# Table of defect formation energy and maximum shift of a host atom: magnesium vacancies

Below are defect formation energy and maximum shift of a host atom for 16 magnesium vacancies. The values come from PET-OMAD-S calculations run in UPET 0.3.1.

<table>
<tr><th>crystal</th><th>crystal structure</th><th>defect</th><th>defect formation energy (eV)</th><th>max. shift of a host atom (Å)</th></tr>
<tr><td>Mg6SnAs</td><td>Amm2</td><td>Mg vacancy (next to 2 As and 10 Mg), cell of 31 atoms</td><td>0.2</td><td>1.285</td></tr>
<tr><td>Li2MgSi</td><td>P-43m</td><td>Mg vacancy (next to 8 Li, 2 Mg and 4 Si), cell of 31 atoms</td><td>0.6</td><td>1.008</td></tr>
<tr><td>K2Mg3Ga3</td><td>R3m</td><td>Mg vacancy (next to 4 Ga and 4 K), cell of 31 atoms</td><td>−1.2</td><td>0.666</td></tr>
<tr><td>Mg3Cu5</td><td>C222</td><td>Mg vacancy (next to 10 Cu and 2 Mg), cell of 31 atoms</td><td>1.2</td><td>0.626</td></tr>
<tr><td>Mg3Sb2</td><td>P-3m1</td><td>Mg vacancy (7-fold site), −1.5% biaxial strain in the (0001) plane, cell of 44 atoms</td><td>1.5</td><td>0.364</td></tr>
<tr><td>MgZnTe2</td><td>P3m1</td><td>Mg vacancy, cell of 35 atoms</td><td>3.1</td><td>0.328</td></tr>
<tr><td>Mg6Te4SeS</td><td>C2/m</td><td>Mg vacancy (site 1 of 2), cell of 35 atoms</td><td>2.7</td><td>0.255</td></tr>
<tr><td>Mg3CdCu8</td><td>P-4m2</td><td>Mg vacancy (next to 12 Cu and 4 Mg), cell of 23 atoms</td><td>1.8</td><td>0.232</td></tr>
<tr><td>Mg2ZnS3</td><td>Immm</td><td>Mg vacancy, cell of 29 atoms</td><td>4.6</td><td>0.164</td></tr>
<tr><td>Mg5In</td><td>P-62m</td><td>Mg vacancy (next to 3 In and 9 Mg), cell of 35 atoms</td><td>0.5</td><td>0.119</td></tr>
<tr><td>MgTi2O4</td><td>spinel</td><td>Mg vacancy, cell of 27 atoms</td><td>1.6</td><td>0.102</td></tr>
<tr><td>MgIn3Pt2</td><td>R3m</td><td>Mg vacancy, cell of 23 atoms</td><td>2.3</td><td>0.091</td></tr>
<tr><td>MgIn2</td><td>C2/m</td><td>Mg vacancy, cell of 26 atoms</td><td>0.3</td><td>0.064</td></tr>
<tr><td>MgAlB4</td><td>Immm</td><td>Mg vacancy, cell of 23 atoms</td><td>1.9</td><td>0.055</td></tr>
<tr><td>Mg2Sn</td><td>antifluorite</td><td>Mg vacancy, cell of 23 atoms</td><td>1.4</td><td>0.053</td></tr>
<tr><td>MgAg</td><td>P3m1</td><td>Mg vacancy (site 2 of 6), cell of 47 atoms</td><td>0.9</td><td>0.045</td></tr>
</table>

1.285 Å for the Mg vacancy in Mg6SnAs is the largest maximum shift of a host atom listed. The smallest is 0.045 Å, for the Mg vacancy in MgAg. In this table, defect formation energy and maximum shift of a host atom show no clear relation. The defects are neutral. Their energies refer to atoms exchanged with the pure elements.